The mean nearest-neighbour distance and ionisation energy of 11 films that contain sulfur were calculated with PBE in the unnamed plane-wave code, and the results are collected in the following table.

```
crystal	crystal structure	film	mean nearest-neighbour distance (Å)	ionisation energy (eV)
La4S3N2(100)	Pnnm	10.2 Å	2.53	4.293
Al2CS(11-20)	R3m	5.2 Å	2.00	4.404
CdPbSeS(11-20)	R3m	4.2 Å	2.56	5.297
Mg5TeSe3S(100)	Imm2	8.6 Å	2.53	5.468
Ga2Ag2S3O(110)	–	8 Å, O at the surface	2.17	5.586
HfPtSe2S2(110)	Imm2	10.6 Å	2.46	5.600
ZnCd2Se2S(100)	I-4m2	6.3 Å	2.50	5.660
Cd2Hg2SeS3(11-20)	P3m1	8.5 Å	2.53	5.845
Cd5SeS4(11-20)	R3m	6.3 Å	2.52	5.848
CdS(10-10)	wurtzite	14.6 Å	2.52	5.956
Nb2S5(100)	C2	15.6 Å	2.29	6.326
```

The mean nearest-neighbour distance does not follow the ionisation energy in any obvious way here. The ionisation energy is highest for Nb2S5(100), at 6.326 eV, and lowest for La4S3N2(100), at 4.293 eV.